This table contains calculated values of the band gap and lattice parameter a for 8 crystals of space group Pm-3m that contain selenium. The calculations were made with LAK in VASP 6.6.1. Unlike the other values, the mean atomic mass is obtained from the formula alone.

| crystal | band gap (eV) | mean atomic mass (u) | a (Å) |
|---|---|---|---|
| Mg4SeO3 | 4.24 | 28.0 | 4.655 |
| Mg4Se3O | 2.16 | 43.8 | 5.273 |
| Sr4SeS3 | 3.07 | 65.7 | 6.142 |
| Sr4Se3S | 2.93 | 77.4 | 6.264 |
| Ba4Se3S | 2.58 | 102.3 | 6.658 |
| Ba4TeSe3 | 2.38 | 114.2 | 6.835 |
| Pb4TeSe3 | 0.96 | 149.2 | 6.415 |
| Pb4Te3Se | 0.80 | 161.3 | 6.608 |

Where the lattice parameter a is larger, the mean atomic mass is usually higher too. Ba4Se3S does not follow this tendency. Compared with Pb4TeSe3, it has the larger lattice parameter a (6.658 Å against 6.415 Å), but the lower mean atomic mass (102.3 u against 149.2 u). Ba4TeSe3 and Pb4Te3Se also run counter to the tendency, since for Ba4TeSe3 a larger lattice parameter a (6.835 Å vs. 6.608 Å for Pb4Te3Se) is accompanied by a lower mean atomic mass (114.2 u vs. 161.3 u for Pb4Te3Se). A lattice parameter a of 6.835 Å is calculated for Ba4TeSe3, the largest value in the table. The smallest, 4.655 Å, belongs to Mg4SeO3. A mean lattice parameter a of 6.619 Å is found for the 3 crystals that contain tellurium, compared with 5.798 Å for the rest. For Ba4Se3S and Pb4Te3Se, the lattice parameter a is almost the same (6.658 Å, 6.608 Å), whereas the mean atomic mass is clearly different (102.3 u, 161.3 u).